Band gap and maximum atomic spin moment for a set of crystals that contain manganese

Using VASP with MS-PBEl, the band gap and maximum atomic spin moment were calculated for 6 crystals that contain manganese, and the table below gives the values. As for the mean atomic mass, it follows from the formula rather than from the calculations.

| crystal | structure | band gap (eV) | mean atomic mass (u) | max. spin moment of an atom (μB) |
|---|---|---|---|---|
| MnB2 | P6/mmm | 0.00 | 26 | 1.963 |
| Mn3As | Pm-3n | 0.00 | 60 | 1.969 |
| SrMnTeO6 | P312 | 2.04 | 41 | 2.754 |
| ScMnS2 | P4/mmm | 0.00 | 41 | 4.274 |
| MnCdTe2 | P-4m2 | 0.76 | 106 | 4.426 |
| MnTe | zinc blende | 0.64 | 91 | 4.489 |

With 4.489 μB, MnTe shows the largest maximum atomic spin moment of the set, whereas MnB2, at 1.963 μB, shows the smallest maximum atomic spin moment. On the whole, a higher mean atomic mass goes with a larger maximum atomic spin moment in this table.

Compared with ScMnS2, Mn3As has the higher mean atomic mass (60 u against 41 u). Even so, its maximum atomic spin moment is smaller: 1.969 μB against 4.274 μB. A mean maximum atomic spin moment of 3.890 μB is found for the 3 crystals that contain tellurium, compared with 2.735 μB for the others.